The table lists the maximum gap near the Fermi level and distance to the site's neighbours of 8 point defects in crystals that contain cadmium, calculated with PBE+D3 in SIESTA.

```
crystal    crystal structure                      defect  max. gap near the Fermi level (eV)  mean distance to neighbours (Å)
CsCdF3      cubic perovskite  In-doped, cell of 40 atoms                                 2.9                           2.2331
MgCdI2Br2               Pmm2                    12.5% Te                                 1.6                           2.7944
Cd4SeS3                P-43m   P-doped, cell of 32 atoms                                 0.9                           2.5048
ZnCd2SeS2               Imm2                      25% In                                 0.7                           2.6401
Cd3Te2Se               I-4m2                    11.1% Cl                                 0.6                           2.7901
Cd4Se3S                   Cm                    8.33% As                                 0.6                           2.6036
Cd5Te3Se2              I-4m2                      20% Sb                                 0.5                           3.0979
Zn2CdO3                 P3m1  Ga-doped, cell of 36 atoms                                 0.2                           1.8921
```

At 3.0979 Å, Cd5Te3Se2 with 20% Sb showed the largest distance to the site's neighbours of the table. Ga-doped Zn2CdO3 showed the smallest distance to the site's neighbours, at 1.8921 Å. Comparing maximum gap near the Fermi level with distance to the site's neighbours for these crystals gave no clear tendency in either direction.